**Calculated bulk modulus and Young's modulus for crystals that contain tantalum**

The workflow computed bulk modulus and Young's modulus for 15 crystals that contain tantalum. It used PBEsol as the method and CP2K as the program. The results are collected in the following table.

| crystal | bulk modulus (GPa) | Young's modulus (GPa) |
|---|---|---|
| LuTaPb2O6 (R3) | 108.6 | 105.66 |
| LiTa2AgO6 (R3) | 139.9 | 183.14 |
| BaTaPO2 (P4/mmm) | 140.2 | 209.68 |
| TaAs (P-62m) | 144.2 | 114.54 |
| TaSi2B (P3m1) | 169.1 | 184.61 |
| TaNbPC (P-6m2) | 188.9 | 134.59 |
| TaNb (CsCl type) | 192.0 | 143.23 |
| BaTaO3 (cubic perovskite) | 194.1 | 263.51 |
| TaPbNO2 (P4/mmm) | 211.8 | 296.92 |
| TaCoSi (half-Heusler) | 220.5 | 311.18 |
| TaC (zinc blende) | 238.0 | 229.11 |
| TaPt (P4/mmm) | 273.8 | 342.86 |
| Zr2TaNbN4 (P-6m2) | 304.4 | 435.79 |
| TaC (NiAs type) | 313.6 | 464.03 |
| TaN (P-62m) | 326.5 | 499.22 |

The Young's modulus and the bulk modulus mostly rise together. Where the Young's modulus is higher, the bulk modulus is usually higher too. BaTaPO2 and TaNbPC are an example of an exception. Although the Young's modulus of BaTaPO2 is higher, at 209.68 GPa against 134.59 GPa, its bulk modulus is lower, at 140.2 GPa against 188.9 GPa. Consider the 3 crystals that contain nitrogen. Their bulk modulus averages 280.9 GPa. The remaining crystals average 193.6 GPa. Of all crystals in the table, TaN has the highest bulk modulus, with 326.5 GPa. LuTaPb2O6 has the lowest, with 108.6 GPa.